**Results for point defects in crystals that contain scandium: outward shift of the neighbours and density of states near the Fermi level**

The table below lists the outward shift of the neighbours and density of states near the Fermi level of 6 point defects in crystals that contain scandium, as calculated with r2SCAN+rVV10 in the unnamed plane-wave code.

```
crystal    crystal structure                                      defect  mean outward shift of neighbours (Å)  DOS within 0.4 eV of the Fermi level (states/eV per atom)
ThSc3As4               Pm-3m                Sc vacancy, cell of 31 atoms                                 0.097                                                      0.175
Sc2AlSi2              P4/mbm         Si-on-Sc antisite, cell of 30 atoms                                −0.003                                                      0.372
Sc8N5                   R-3m  Sc vacancy (site 3 of 4), cell of 51 atoms                                 0.131                                                      0.411
LiSc2Co              Heusler         Li-on-Sc antisite, cell of 32 atoms                                −0.019                                                      0.656
Ba2ScPbO6              Fm-3m         Sc-on-Ba antisite, cell of 30 atoms                                −0.086                                                      0.692
Sc7P3                 P6_3mc                 P vacancy, cell of 39 atoms                                −0.030                                                      0.923
```

As a broad tendency, the crystals with a higher density of states near the Fermi level are the ones with a smaller outward shift of the neighbours, though not in every case. The comparison between the Sc vacancy in Sc8N5 and the Sc vacancy in ThSc3As4 departs from this pattern, since the Sc vacancy in Sc8N5 has the higher density of states near the Fermi level, 0.411 states/eV per atom against 0.175 states/eV per atom, while its outward shift of the neighbours is larger, 0.131 Å against 0.097 Å. Of the crystals in the table, the Sc vacancy in Sc8N5 has the largest outward shift of the neighbours, at 0.131 Å, and the Sc-on-Ba antisite in Ba2ScPbO6 the smallest outward shift of the neighbours, at −0.086 Å.